Table of calculated distance to the site's neighbours and density of states near the Fermi level: cadmium-doped crystals

The table lists the distance to the site's neighbours and density of states near the Fermi level of 13 cadmium-doped crystals, calculated with PBEsol in VASP.

```
crystal    crystal structure                                                                defect  mean distance to neighbours (Å)  DOS within 0.4 eV of the Fermi level (states/eV per atom)
CsBi2            cubic Laves                                            Cd-doped, cell of 24 atoms                           3.3813                                                       0.44
SrAg4BiSb                R3m                                            Cd-doped, cell of 28 atoms                           3.1459                                                       0.21
Sb                      R-3m                                            Cd-doped, cell of 32 atoms                           3.0593                                                       0.32
TiSb2                 I4/mcm                                            Cd-doped, cell of 24 atoms                           2.9721                                                       0.55
Ti2GaC              P6_3/mmc                                            Cd-doped, cell of 32 atoms                           2.9641                                                       0.43
LaMgNi4                F-43m                                            Cd-doped, cell of 24 atoms                           2.9587                                                       0.88
NbAl10W                 P312                                            Cd-doped, cell of 48 atoms                           2.8665                                                       0.42
Li3Ga2Ag3              P-6m2                                            Cd-doped, cell of 24 atoms                           2.8453                                                       0.34
AuPd                    R-3m  Cd-doped, +0.8% biaxial strain in the (0001) plane, cell of 32 atoms                           2.8236                                                       0.61
Cr2AlC              P6_3/mmc                                            Cd-doped, cell of 32 atoms                           2.7694                                                       0.84
AlInAs2                P-3m1                                            Cd-doped, cell of 36 atoms                           2.7631                                                       0.41
Ga4Sb3P                P-43m                                            Cd-doped, cell of 32 atoms                           2.6862                                                       0.20
Ag2F               CdI2 type                                            Cd-doped, cell of 27 atoms                           2.3110                                                       0.14
```

Sorting by distance to the site's neighbours leaves the density of states near the Fermi level without a recognizable pattern.